### Crystals that contain lead: band gap, formation energy and mean nearest-neighbour distance

Listed are 16 crystals that contain lead with their band gap, formation energy and mean nearest-neighbour distance, as calculated with revPBE in VASP.

```
crystal             band gap (eV)  formation energy (eV/atom)  mean nearest-neighbour distance (Å)
Si3Pb3N8 (R-3m)              0.00                       0.597                                 1.94
MgNb2Pb3O9 (P-3m1)           2.71                      −1.971                                 2.13
Sr2HfPbO6 (Fm-3m)            2.13                      −2.338                                 2.26
Zn5PbS6 (P3m1)               0.85                      −0.654                                 2.42
Zn2PbSe2S (P-3m1)            0.00                      −0.378                                 2.75
Ge2Sn3Pb (P3m1)              0.00                       0.148                                 2.79
Mg2PbSe2S (P-3m1)            1.19                      −0.961                                 2.81
SnPbBiP (R3m)                0.00                       0.219                                 2.83
GePb2SeS2 (P3m1)             0.67                      −0.379                                 2.84
MgPb2SeS2 (P3m1)             0.71                      −0.727                                 2.87
Cd2PbSe2S (P-3m1)            0.32                      −0.459                                 2.90
SnPbBiAs (R3m)               0.00                       0.131                                 2.90
CdPb3S4 (Pmmm)               0.29                      −0.461                                 2.91
SnPb2SeS2 (P3m1)             0.37                      −0.465                                 2.96
Ca2MgGe2Pb (P-4m2)           0.00                      −0.265                                 3.07
SnPbBiSb (R3m)               0.00                       0.137                                 3.19
```

The formation energy and the band gap largely run against each other: a higher formation energy usually comes with a smaller band gap. Against this tendency, GePb2SeS2 has a higher formation energy than CdPb3S4 (−0.379 eV/atom against −0.461 eV/atom) and still a larger band gap (0.67 eV against 0.29 eV).